For 11 crystals of space group P3m1, the densities of states near the Fermi level were calculated with PBE using CP2K, and the results are given below. The crystal structures were relaxed beforehand with PBEsol. No calculation is needed for the mean atomic mass, which follows from the formula.

| crystal | DOS within 0.2 eV of the Fermi level (states/eV per atom) | mean atomic mass (u) |
|---|---|---|
| ZrWC | 0.55 | 95.69 |
| CuAgSn3 | 0.40 | 105.51 |
| NiPd2IrSi2 | 0.38 | 86.65 |
| Al6CoNi3 | 0.38 | 39.69 |
| TaVC | 0.38 | 81.30 |
| Al2CuPt | 0.35 | 78.15 |
| TaSi3C4 | 0.34 | 39.16 |
| NbW2CN2 | 0.31 | 83.44 |
| SrAl2InSb | 0.31 | 75.63 |
| TaNbN2 | 0.24 | 75.47 |
| Al3AsN2 | 0.19 | 30.65 |

ZrWC has the highest density of states near the Fermi level, 0.55 states/eV per atom, while Al3AsN2 has the lowest, 0.19 states/eV per atom. Where the mean atomic mass is higher, the density of states near the Fermi level is mostly higher too. NbW2CN2 and Al6CoNi3 go against this tendency. The mean atomic mass of NbW2CN2 is higher (83.44 u against 39.69 u), yet its density of states near the Fermi level is lower: 0.31 states/eV per atom against 0.38 states/eV per atom. The mean density of states near the Fermi level is 0.25 states/eV per atom for the 3 crystals that contain nitrogen and 0.39 states/eV per atom for the others.

Some of these crystals exist only on paper. Calculations like these do not show whether they can be made.